**Distance to the site's neighbours and substitution energy of cadmium-doped crystals that contain tellurium**

The table lists the distance to the site's neighbours and substitution energy of 18 cadmium-doped crystals that contain tellurium, all calculated with PBEsol in the unnamed code.

| crystal | crystal structure | defect | mean distance to neighbours (Å) | substitution energy (eV) |
|---|---|---|---|---|
| Al2TeC | R3m | Cd-doped, cell of 64 atoms | 2.155 | 1.191 |
| Ag2HgSnTe2Se2 | Fmm2 | Cd-doped, cell of 32 atoms | 2.752 | -0.546 |
| ZnCu2GeTe4 | I-4 | Cd-doped, cell of 32 atoms | 2.765 | 0.194 |
| AlAgTe2 | I-42d | Cd-doped, cell of 32 atoms | 2.781 | 0.823 |
| MgZn3Te4 | Pmm2 | Cd-doped, cell of 32 atoms | 2.784 | 0.079 |
| MgCu2GeTe4 | I-42m | Cd-doped, cell of 32 atoms | 2.786 | -0.062 |
| Mg2AlAgTe4 | I-42m | Cd-doped, cell of 40 atoms | 2.790 | 1.108 |
| InTe | – | Cd-doped, sheet, cell of 36 atoms | 2.793 | 0.747 |
| InCuTe2 | I-42d | Cd-doped, cell of 32 atoms | 2.797 | 0.202 |
| Mg2InAgTe4 | I-42m | Cd-doped, cell of 40 atoms | 2.800 | 0.720 |
| In4CuAg3Te8 | P-4 | Cd-doped, cell of 32 atoms | 2.803 | 0.231 |
| In2SnTe | I-42d | Cd-doped, cell of 32 atoms | 2.820 | 0.399 |
| CuAgHgGeTe4 | I-4 | Cd-doped, cell of 40 atoms | 2.827 | -0.380 |
| CoTe2 | Pnnm | Cd-doped, cell of 24 atoms | 2.830 | 1.241 |
| GaInTe2 | R-3m | Cd-doped, cell of 52 atoms | 2.999 | -0.006 |
| In2Bi2Sb2Te9 | – | Cd-doped, sheet, cell of 30 atoms | 3.037 | 0.387 |
| PbTe | rock salt | Cd-doped, cell of 32 atoms | 3.097 | 0.426 |
| Tl2BiSbTe4 | P-1 | Cd-doped, cell of 32 atoms | 3.158 | 0.580 |

Knowing the substitution energy of a crystal here tells little about its distance to the site's neighbours.

These energies describe neutral defects, for atoms exchanged with the pure elements.